### The band gap and mean nearest-neighbour distance of crystals that contain lithium

The table lists the band gap and mean nearest-neighbour distance of 8 crystals that contain lithium, calculated with PBEsol in Quantum ESPRESSO 7.5.

| crystal | structure | band gap (eV) | mean nearest-neighbour distance (Å) |
|---|---|---|---|
| LiMgIn2 | F-43m | 0.00 | 3.0531 |
| Li3Al2 | R-3m | 0.00 | 2.7143 |
| Li3BrCl2 | Immm | 5.39 | 2.5341 |
| Li2BrCl | Pmc2_1 | 5.17 | 2.3941 |
| Li8Se3O | Pm-3m | 2.33 | 2.3021 |
| Li3AgF4 | Pm-3m | 0.78 | 2.2488 |
| CsLiTa2O6 | Fm-3m | 2.10 | 2.1753 |
| Li4HN | I4_1/a | 1.94 | 1.9266 |

Knowing the band gap of one of these crystals gives little indication of its mean nearest-neighbour distance.